For each of 14 crystals of space group P3m1, the table gives density of states near the Fermi level and Fermi velocity. The values come from calculations with RPBE, carried out in SIESTA 5.4.2. Lattice parameters and atomic positions come from an earlier relaxation with PBEsol.

<table>
<tr><th>crystal</th><th>DOS within 0.2 eV of the Fermi level (states/eV per atom)</th><th>mean Fermi velocity (×10⁵ m/s)</th></tr>
<tr><td>AlCuPt</td><td>0.44</td><td>7.1</td></tr>
<tr><td>AlCuRh</td><td>0.46</td><td>5.6</td></tr>
<tr><td>TiMoN</td><td>0.40</td><td>4.9</td></tr>
<tr><td>AlNiCu</td><td>0.55</td><td>4.8</td></tr>
<tr><td>MnSnBiN</td><td>0.52</td><td>4.0</td></tr>
<tr><td>CoCuAg</td><td>0.81</td><td>3.9</td></tr>
<tr><td>AlRhRu</td><td>0.69</td><td>3.8</td></tr>
<tr><td>TaMoCO</td><td>0.52</td><td>3.8</td></tr>
<tr><td>TaMoCN</td><td>0.26</td><td>3.7</td></tr>
<tr><td>MnSnAsN</td><td>0.33</td><td>3.5</td></tr>
<tr><td>AlRhIr</td><td>0.85</td><td>3.4</td></tr>
<tr><td>MnSnPN</td><td>0.50</td><td>3.1</td></tr>
<tr><td>TaMoAsC</td><td>0.38</td><td>3.1</td></tr>
<tr><td>TiMoC</td><td>0.62</td><td>2.1</td></tr>
</table>

Across the table, the density of states near the Fermi level ranges from 0.26 states/eV per atom for TaMoCN to 0.85 states/eV per atom for AlRhIr. A relation between density of states near the Fermi level and Fermi velocity cannot be made out from these values.